# Calculated volume per atom and density of crystals that contain copper

Using PET-OMat-S in UPET, we calculate the volume per atom and density for each of 8 crystals that contain copper. The table shows the values.

```
crystal,volume per atom (Å³),density (g/cm³)
ZnCuH3 (cubic perovskite),8.69,5.0
Mg4CuO5 (I4/mmm),9.63,4.2
CoNiCu (I4mm),11.14,9.0
TiCu2PbO4 (I-4m2),13.24,7.0
NiCuGe2 (Pnnm),14.89,7.5
CuAg2Sn (Heusler),18.07,9.1
MgCuSe2 (R3m),23.78,4.3
ZnCu2PbSe4 (I-4),24.61,6.0
```

Of all entries, ZnCu2PbSe4 shows the largest volume per atom (24.61 Å³) and ZnCuH3 the smallest volume per atom (8.69 Å³). For these crystals, the volume per atom tells us little about the density: the two show no clear relation. Dividing the mean atomic mass, in u, by the volume per atom, in Å³, and multiplying by 1.6605 gives the density in g/cm³.